Listed below are 7 crystals that contain selenium together with their formation energy and volume per atom, as calculated with PBE using GPAW 26.7.0.

| crystal | structure | formation energy (eV/atom) | volume per atom (Å³) |
|---|---|---|---|
| Ge4Se5S3 | C2 | -0.2839 | 27.920 |
| CuSe | NiAs type | -0.0595 | 17.299 |
| LiInSe2 | I-42d | -0.8839 | 27.038 |
| Ge3SnTe3Se | Cm | -0.1608 | 28.126 |
| GaCuSeS | P3m1 | -0.4136 | 21.523 |
| LaY3Se4 | Pm-3m | -1.8082 | 25.163 |
| CuBiTeSe | Pmc2_1 | -0.1511 | 29.317 |

The values in the table reveal no clear connection between formation energy and volume per atom. Densities calculated with PBE usually come out slightly low, because the volumes are slightly larger than measured.